We consider 10 crystals of space group Pmmn. Their density, density of states near the Fermi level and mean nearest-neighbour distance were calculated at the PBE level with VASP and are listed in the table. The mean atomic mass needs no calculation, since it follows from the chemical formula alone.

| crystal | density (g/cm³) | DOS within 0.2 eV of the Fermi level (states/eV per atom) | mean nearest-neighbour distance (Å) | mean atomic mass (u) |
|---|---|---|---|---|
| Au3Bi | 15.5 | 0.4 | 2.918 | 199.97 |
| Hf2CN | 13.1 | 0.2 | 2.275 | 95.75 |
| RhRu3 | 12.2 | 1.0 | 2.663 | 101.53 |
| Ag3Sn | 9.5 | 0.3 | 2.980 | 110.58 |
| ZrTiGe2 | 6.6 | 0.4 | 2.676 | 71.09 |
| Nb2SiC | 6.6 | 0.6 | 2.251 | 56.48 |
| NiSi | 6.2 | 0.3 | 2.353 | 43.39 |
| ZrTiC2 | 5.9 | 0.2 | 2.232 | 40.78 |
| AlSb | 5.2 | 0.5 | 2.872 | 74.37 |
| ZrTiSi2 | 4.9 | 0.4 | 2.627 | 48.82 |

Crystals with a higher density tend to have a higher mean atomic mass as well, although the trend is not strict. Hf2CN runs against this trend. Its density is higher than that of Ag3Sn (13.1 g/cm³ against 9.5 g/cm³), yet its mean atomic mass is lower (95.75 u against 110.58 u). Density is the mean atomic mass divided by the volume per atom. Compared with Hf2CN, Ag3Sn has the heavier atoms but also the larger volume per atom, 19.4 Å³ against 12.1 Å³. The larger volume is what makes Ag3Sn the less dense crystal.